Calculated electron affinity and minimum direct gap of films with (101) faces

This table collects calculated electron affinity and minimum direct gap for 6 films with (101) faces, obtained with PBE0@PBE as implemented in GPAW. Before these calculations, all structures had been relaxed with PBE.

\begin{tabular}{lrrrr}
\hline
crystal & crystal structure & film & electron affinity (eV) & minimum direct gap (eV) \\
\hline
Bi2SeO2(101) & I4/mmm & 11.2 Å & 2.8 & 2.93 \\
NaGaSe2(101) & I4/mcm & 9.9 Å & 2.9 & 3.60 \\
CaCdF4(101) & P4/mmm & 9.5 Å & 3.1 & 7.11 \\
MgZnO2(101) & I4\_1/amd & 7.7 Å & 3.4 & 4.29 \\
HfSnO4(101) & I4\_1/amd & 9.7 Å & 3.7 & 4.37 \\
PtS(101) & P4\_2/mmc & 15.3 Å & 4.6 & 2.16 \\
\hline
\end{tabular}

The electron affinity and the minimum direct gap show no clear relation in this table. At 4.6 eV, the electron affinity of PtS(101) is the largest in the table, while Bi2SeO2(101) has the smallest, 2.8 eV.